Calculated band gaps of crystals of space group C2/m

For this exercise I calculated the band gaps of 12 crystals of space group C2/m with revPBE, running GPAW, and collected the results in the table below. For the structures themselves I relied on a prior relaxation with PBE. The mean atomic mass in the table is not a result of the calculations. It follows from the formula alone.

| crystal | mean atomic mass (u) | band gap (eV) |
|---|---|---|
| FeMoB8 | 24 | 0.000 |
| Ti3SiO8 | 25 | 1.534 |
| Y2Si2O7 | 31 | 5.092 |
| MgZrO3 | 33 | 4.181 |
| Al3Ga2 | 44 | 0.000 |
| CaMnTe2 | 88 | 0.688 |
| ZnPtSe2 | 105 | 0.262 |
| K4AgAuBi2 | 110 | 0.732 |
| Pb6S5O | 118 | 0.355 |
| HgPtSe2 | 138 | 1.191 |
| Pb5Te2Se3 | 153 | 0.671 |
| Pb6Te5O | 158 | 0.676 |

Averaged over the 5 crystals that contain oxygen, the band gap is 2.368 eV, against 0.506 eV for the rest. Band gap does not follow mean atomic mass here in any way I can make out.